The table lists the maximum atomic spin moment and formation energy of 9 crystals that contain hafnium, calculated with PBE+D3(BJ) in GPAW.

```json
[
  {"crystal": "ZrHfVTe6 (Cm)", "max. spin moment of an atom (μB)": 1.44, "formation energy (eV/atom)": -0.64},
  {"crystal": "ZrHfVTe6 (P3m1)", "max. spin moment of an atom (μB)": 1.34, "formation energy (eV/atom)": -0.65},
  {"crystal": "HfVSe4 (P-3m1)", "max. spin moment of an atom (μB)": 1.18, "formation energy (eV/atom)": -0.95},
  {"crystal": "Hf3V2Se10 (P-3m1)", "max. spin moment of an atom (μB)": 1.23, "formation energy (eV/atom)": -1.03},
  {"crystal": "HfVSe2S2 (P-3m1)", "max. spin moment of an atom (μB)": 1.17, "formation energy (eV/atom)": -1.06},
  {"crystal": "Hf2VSe6 (C2/m)", "max. spin moment of an atom (μB)": 1.18, "formation energy (eV/atom)": -1.07},
  {"crystal": "Hf3V2Se8S2 (P3m1)", "max. spin moment of an atom (μB)": 1.22, "formation energy (eV/atom)": -1.08},
  {"crystal": "HfNbVS6 (P3m1)", "max. spin moment of an atom (μB)": 1.05, "formation energy (eV/atom)": -1.22},
  {"crystal": "ZrHfV2S8 (C2/m)", "max. spin moment of an atom (μB)": 0.99, "formation energy (eV/atom)": -1.26}
]
```

- The maximum atomic spin moment is largest for ZrHfVTe6 (Cm) (1.44 μB) and smallest for ZrHfV2S8 (0.99 μB).
- In most of the table, where the maximum atomic spin moment is larger, the formation energy is higher as well.
- The tendency does not hold for Hf3V2Se8S2 and HfVSe2S2. The maximum atomic spin moment of Hf3V2Se8S2, 1.22 μB, is larger than that of HfVSe2S2, 1.17 μB, but its formation energy, -1.08 eV/atom, is lower than the -1.06 eV/atom of HfVSe2S2.
- Of the crystals in the table, 4 contain sulfur. Their mean maximum atomic spin moment is 1.11 μB, against 1.27 μB for the remaining crystals.